### Calculated static permittivity, refractive index and elastic constant C12 of crystals that contain gallium

The following table holds results for 11 crystals that contain gallium, namely their static permittivity, refractive index and elastic constant C12. These were computed with LDA in VASP 6.6.1.

```
crystal            static relative permittivity  long-wavelength refractive index  C12 (GPa)
AlGa2InO6 (R3)                               13                               2.0     180.01
Sc2AlGaO6 (P-6m2)                            21                               2.1     165.68
LuGaO3 (R3c)                                 15                               2.1     183.90
Al5GaN6 (P31m)                                9                               2.2     143.15
GaAlN2 (P3m1)                                 9                               2.2     141.66
AlGa2N3 (P3m1)                                9                               2.3     127.72
GaN (wurtzite)                               10                               2.4     139.12
GaN (zinc blende)                            10                               2.4     159.22
Sc2Al3GaN6 (P3m1)                            31                               2.7     139.00
Ga2CS (P3m1)                                 12                               2.9      69.25
GaP (zinc blende)                            12                               3.3      63.61
```

As a general tendency, the refractive index and the elastic constant C12 move in opposite directions: crystals whose refractive index is higher usually have a lower elastic constant C12. This does not hold for GaN (zinc blende) and GaAlN2. Although GaN (zinc blende) has the higher refractive index of the two (2.4 against 2.2), its elastic constant C12 is higher, at 159.22 GPa against 141.66 GPa. The elastic constant C12 ranges from 63.61 GPa for GaP to 183.90 GPa for LuGaO3. Among the crystals, 3 contain oxygen. Their mean elastic constant C12 is 176.53 GPa, compared with 122.84 GPa for the remaining ones.